The table lists 7 point defects in crystals that contain oxygen together with their change in volume per atom, density of states near the Fermi level and distance to the site's neighbours, calculated with r2SCAN in the unnamed plane-wave code.

| crystal | crystal structure | defect | change in volume (%) | DOS within 0.4 eV of the Fermi level (states/eV per atom) | mean distance to neighbours (Å) |
|---|---|---|---|---|---|
| Ca2CuO3 | Immm | Li-doped, cell of 30 atoms | -0.67 | 0.11 | 1.96 |
| RuO2 | Pa-3 | Bi-doped, cell of 24 atoms | 5.99 | 0.56 | 2.24 |
| IrO2 | rutile | 6.25% Se | 0.53 | 0.47 | 2.02 |
| VO2 | rutile | 12.5% Se | 21.54 | 0.27 | 2.43 |
| BaRuO3 | P6_3/mmc | F-doped, cell of 30 atoms | 0.42 | 0.63 | 2.17 |
| Ti2O | CdI2 type | S-doped, cell of 27 atoms | 3.79 | 0.40 | 2.27 |
| Ba2IrO4 | I4/mmm | N-doped, cell of 35 atoms | 0.45 | 0.48 | 1.87 |

With respect to the change in volume per atom, the extremes are VO2 with 12.5% Se at 21.54 % and Li-doped Ca2CuO3 at -0.67 %. A larger change in volume per atom goes, as a rule, with a larger distance to the site's neighbours. An exception is Bi-doped RuO2 compared with S-doped Ti2O. Although Bi-doped RuO2 has the larger change in volume per atom, 5.99 % against 3.79 %, its distance to the site's neighbours of 2.24 Å is smaller than the 2.27 Å of S-doped Ti2O.